# Lattice parameter a and density of crystals of space group I4/mmm that contain sulfur

This table gathers calculated lattice parameter a and density for 6 crystals of space group I4/mmm that contain sulfur. The calculations were done in the unnamed code with r2SCAN+rVV10.

| crystal | a (Å) | density (g/cm³) |
|---|---|---|
| Ge3TeS2 | 3.970 | 5.17 |
| SnPb4S5 | 4.181 | 7.12 |
| Hf2CS2 | 4.333 | 7.06 |
| Pb3TeS2 | 4.361 | 7.74 |
| Zr2CS2 | 4.396 | 4.12 |
| Sn2CS2 | 4.780 | 5.77 |

Sn2CS2 has the largest lattice parameter a here, 4.780 Å, while Ge3TeS2 has the smallest lattice parameter a, 3.970 Å. For these crystals, the lattice parameter a and the density seem to vary independently of each other.